### A table of band gaps for crystals that contain magnesium

Below are calculated values of the band gaps for 13 crystals that contain magnesium, obtained with PBEsol in GPAW. The crystal structures had been relaxed beforehand with PBE. Unlike the other columns, the mean atomic mass comes straight from the chemical formula and was not calculated.

| crystal | structure | band gap (eV) | mean atomic mass (u) |
|---|---|---|---|
| MgSnSeS | P4/mmm | 0.000 | 63.51 |
| CaMg4Hf | P-6m2 | 0.000 | 52.63 |
| MgCuPCl | Pmm2 | 0.000 | 38.57 |
| MgAlNi6C2 | P4/mmm | 0.000 | 42.75 |
| MgHg2SeS2 | P3m1 | 0.000 | 94.76 |
| MgCuSn | half-Heusler | 0.000 | 68.85 |
| Mg2PCl | R3m | 0.190 | 28.76 |
| LiMgP | P-62m | 0.223 | 20.74 |
| Mg3Cd3P4 | P-42m | 0.243 | 53.40 |
| Mg2ZrSnO6 | P4/mmm | 0.851 | 35.45 |
| Mg5HgO6 | P2/m | 1.432 | 34.84 |
| MgSnO3 | R32 | 2.079 | 38.20 |
| NaMgF3 | cubic perovskite | 5.854 | 20.86 |

As a rule, though not in every case, the crystals with a larger band gap are those with a lower mean atomic mass. MgSnO3 and LiMgP run against this tendency. Although the band gap of MgSnO3 is larger, 2.079 eV as against 0.223 eV, its mean atomic mass (38.20 u) is higher than that of LiMgP (20.74 u). Mg3Cd3P4 and MgCuPCl also go against the tendency: Mg3Cd3P4 has the larger band gap (0.243 eV against 0.000 eV), yet its mean atomic mass is higher than that of MgCuPCl (53.40 u against 38.57 u). Calculated band gaps at the PBEsol level tend to be smaller than measured ones.